For 11 crystals of space group I-4, we calculated the effective electron mass and elastic constant C13 with GFN1-xTB as implemented in tblite.

| crystal | electron mass (mₑ) | C13 (GPa) |
|---|---|---|
| Si4Ge5Sn | 0.319 | 58.75 |
| Si4GePbN8 | 0.851 | 118.69 |
| Si4PbC5 | 0.414 | 131.10 |
| Si5PbN8 | 0.936 | 134.23 |
| TiSi4GeN8 | 4.061 | 143.33 |
| Si5SnN8 | 0.913 | 143.52 |
| ZrSi4GeN8 | 4.130 | 151.77 |
| HfSi5N8 | 4.352 | 152.82 |
| TiSi5N8 | 3.921 | 159.71 |
| ZrSi5N8 | 4.133 | 160.86 |
| Si5CN8 | 1.000 | 179.70 |

Crystals with a higher elastic constant C13 tend to have a larger effective electron mass as well. The tendency does not hold for Si5CN8 and ZrSi4GeN8. Although Si5CN8 has a higher elastic constant C13, 179.70 GPa compared with 151.77 GPa, its effective electron mass of 1.000 mₑ is smaller than the 4.130 mₑ of ZrSi4GeN8. The mean elastic constant C13 is 118.14 GPa among the 4 crystals that contain germanium and 151.71 GPa among the others.